The following table contains calculated mean nearest-neighbour distance and effective hole mass for 7 sheets that contain tungsten. The calculations used LDA as implemented in SIESTA 5.4.2.

```
crystal,form,mean nearest-neighbour distance (Å),hole mass (mₑ)
WTe2,single layer,2.72,0.426
WSe2,single layer,2.54,0.490
W2TeS3,2 layers,2.44,0.597
WS2,3 layers,2.39,0.622
WMoS4,2 layers,2.39,0.841
WMoSe4,4 layers,2.53,0.902
Cu2WS4,3 layers,2.24,2.936
```

Cu2WS4 has the largest effective hole mass in the table, 2.936 mₑ. The smallest value, 0.426 mₑ, belongs to WTe2. A larger effective hole mass tends to accompany a smaller mean nearest-neighbour distance, though not in every case. WMoSe4 and WS2 are one exception. WMoSe4 has the larger effective hole mass of the two, 0.902 mₑ compared with 0.622 mₑ, while its mean nearest-neighbour distance, 2.53 Å, is larger than that of WS2, 2.39 Å.